# Crystals that contain zinc: band gaps

This table gives band gaps for 9 crystals that contain zinc. They were computed in GPAW at the PBE0@PBE level. The crystal structures were relaxed beforehand with PBE. The column of mean atomic mass is derived from the formula alone and involves no calculation.

| crystal | band gap (eV) | mean atomic mass (u) |
|---|---|---|
| ZnCdTe2 (R3m) | 2.030 | 108.25 |
| Zn5CdTe6 (P3m1) | 2.303 | 100.41 |
| MgZnCdTe3 (P3m1) | 2.411 | 97.48 |
| ZnCd2Se3 (I-4m2) | 2.157 | 87.85 |
| Zn2CdO3 (Cm) | 2.452 | 48.53 |
| ZnO (rock salt) | 3.193 | 40.69 |
| LiZnP (half-Heusler) | 2.603 | 34.43 |
| ZnSiN2 (P3m1) | 2.769 | 30.37 |
| Mg7ZnO8 (P2/m) | 6.181 | 22.72 |

Mg7ZnO8 has the largest band gap, 6.181 eV, while ZnCdTe2 has the smallest, 2.030 eV. The mean atomic mass and the band gap tend to move in opposite directions: a higher mean atomic mass usually goes with a smaller band gap. Zn5CdTe6 and ZnCd2Se3 go against this tendency. The mean atomic mass of Zn5CdTe6 is higher (100.41 u against 87.85 u), yet its band gap is larger: 2.303 eV against 2.157 eV. Of the crystals, 3 contain oxygen. Their mean band gap is 3.942 eV, compared with 2.379 eV for the remainder.